Point defects in crystals that contain aluminium, calculated density of states near the Fermi level and maximum shift of a host atom

The density of states near the Fermi level and maximum shift of a host atom shown here for 8 point defects in crystals that contain aluminium are calculated values. VASP was used, with PBEsol as the method.

```
crystal	crystal structure	defect	DOS within 0.4 eV of the Fermi level (states/eV per atom)	max. shift of a host atom (Å)
AlB2As2P	P3m1	B-on-Al antisite (site 2 of 2), cell of 48 atoms	0.1	0.3
Al3SbPN	Cm	P interstitial, cell of 37 atoms	0.2	1.1
Al2CuSiN4	P-6m2	Al-on-Si antisite, cell of 32 atoms	0.2	0.1
Al2Cu	P-3m1	H interstitial, +2% biaxial strain in the (0001) plane, cell of 28 atoms	0.3	0.2
Al5Ni4Cu	P4/m	Ni vacancy, cell of 29 atoms	0.4	0.1
Al3Ni	Pmmm	Ni-on-Al antisite (next to 10 Al and 2 Ni), cell of 32 atoms	0.4	0.1
V2AlC	P6_3/mmc	Al-on-V antisite, cell of 32 atoms	0.5	0.1
AlPtMo6	Pm-3	Mo-on-Pt antisite, cell of 32 atoms	0.7	0.0
```

Crystals with a higher density of states near the Fermi level tend to have a smaller maximum shift of a host atom. An exception is found for the H interstitial in Al2Cu and the Al-on-Si antisite in Al2CuSiN4: the density of states near the Fermi level of the H interstitial in Al2Cu is higher (0.3 states/eV per atom against 0.2 states/eV per atom), yet its maximum shift of a host atom is larger (0.2 Å against 0.1 Å). The largest maximum shift of a host atom in the table is found for the P interstitial in Al3SbPN (1.1 Å), the smallest for the Mo-on-Pt antisite in AlPtMo6 (0.0 Å).